Ionisation energy, electron affinity and band gap for a set of films that contain gallium

This table contains 10 films that contain gallium together with their ionisation energy, electron affinity and band gap, each calculated with LDA as implemented in GPAW. The calculations used crystal structures that had been relaxed with PBEsol.

```
crystal	crystal structure	film	ionisation energy (eV)	electron affinity (eV)	band gap (eV)
GaIn2P3(100)	I-4m2	6.1 Å	5.36	5.034	0.32
Ga3InSb2AsP(010)	Cm	6.3 Å	4.98	4.814	0.16
Ga2SbP(110)	–	9 Å, P at the surface	5.07	4.754	0.32
AgGaS2(110)	I-42d	16.0 Å	6.08	4.739	1.34
GaInAsN(11-20)	P3m1	7.5 Å	5.26	4.690	0.57
GaHO2(010)	Pnma	7.4 Å	6.99	4.513	2.47
GaTlAsP(11-20)	P3m1	10.2 Å	5.01	4.409	0.60
AlGaSbP(11-20)	P3m1	8.2 Å	5.26	4.100	1.16
Ga5Sb4As(010)	Cm	4.3 Å	4.92	3.889	1.03
GaAlN2(11-20)	–	8 Å, Al at the surface	6.04	3.856	2.18
```

Among the listed crystals, the band gap is largest for GaHO2(010) (2.47 eV) and smallest for Ga3InSb2AsP(010) (0.16 eV). Crystals with a larger electron affinity tend to have a smaller band gap, although not without exception. Compared with GaTlAsP(11-20), AgGaS2(110) has a larger electron affinity (4.739 eV against 4.409 eV) and nevertheless a larger band gap (1.34 eV against 0.60 eV). The 5 crystals that contain phosphorus have a mean band gap of 0.51 eV, compared with 1.52 eV for the others. Although the electron affinity of Ga5Sb4As(010) (3.889 eV) is close to that of GaAlN2(11-20) (3.856 eV), their band gap differs markedly: 1.03 eV against 2.18 eV.